**Density, volume per atom and formation energy for a set of crystals that contain barium**

The following table gives density, volume per atom and formation energy for each of 16 crystals that contain barium, as calculated at the optB86b-vdW level in VASP.

<table>
<tr><th>crystal</th><th>structure</th><th>density (g/cm³)</th><th>volume per atom (Å³)</th><th>formation energy (eV/atom)</th></tr>
<tr><td>BaTiO3</td><td>cubic perovskite</td><td>6.013</td><td>12.9</td><td>-3.36</td></tr>
<tr><td>Ba2HfGeO6</td><td>P4/mmm</td><td>7.697</td><td>13.4</td><td>-3.04</td></tr>
<tr><td>Ba2TiSnO6</td><td>Pmm2</td><td>6.558</td><td>13.6</td><td>-2.94</td></tr>
<tr><td>BaMg2O3</td><td>Immm</td><td>4.888</td><td>13.2</td><td>-2.88</td></tr>
<tr><td>Ba2GeSnO6</td><td>P4/mmm</td><td>7.012</td><td>13.3</td><td>-2.43</td></tr>
<tr><td>Ba2GePbO6</td><td>P4/mmm</td><td>7.516</td><td>14.4</td><td>-2.13</td></tr>
<tr><td>Ba2TlRuO6</td><td>Fm-3m</td><td>7.710</td><td>14.6</td><td>-1.90</td></tr>
<tr><td>BaSe3</td><td>P-42_1m</td><td>5.597</td><td>27.8</td><td>-1.13</td></tr>
<tr><td>BaSe3</td><td>P4/mbm</td><td>5.827</td><td>26.7</td><td>-1.09</td></tr>
<tr><td>BaSe3</td><td>C2/m</td><td>5.393</td><td>28.8</td><td>-1.06</td></tr>
<tr><td>BaSe3</td><td>Cmcm</td><td>4.786</td><td>32.5</td><td>-1.03</td></tr>
<tr><td>BaRh2As2</td><td>I4/mmm</td><td>7.756</td><td>21.1</td><td>-0.82</td></tr>
<tr><td>BaNi2As2</td><td>I4/mmm</td><td>6.794</td><td>19.8</td><td>-0.69</td></tr>
<tr><td>BaZn2As2</td><td>I4/mmm</td><td>6.083</td><td>22.8</td><td>-0.68</td></tr>
<tr><td>BaRu2As2</td><td>I4/mmm</td><td>7.691</td><td>21.1</td><td>-0.67</td></tr>
<tr><td>BaZnSi</td><td>P6_3/mmc</td><td>4.826</td><td>26.5</td><td>-0.43</td></tr>
</table>

The volume per atom and the formation energy tend to rise together: a larger volume per atom usually comes with a higher formation energy. Against this trend, BaSe3 (P-42_1m) has a larger volume per atom than BaNi2As2 (27.8 Å³ versus 19.8 Å³), and still the formation energy of BaSe3 (P-42_1m) is lower: -1.13 eV/atom against -0.69 eV/atom.

The comparison of BaSe3 (C2/m) with BaRu2As2 also runs against the tendency. Although the volume per atom of BaSe3 (C2/m) is larger (28.8 Å³ against 21.1 Å³), its formation energy of -1.06 eV/atom is lower than the -0.67 eV/atom found for BaRu2As2. Among the entries, 4 contain selenium. Their mean volume per atom is 28.9 Å³, compared with 17.2 Å³ for the rest.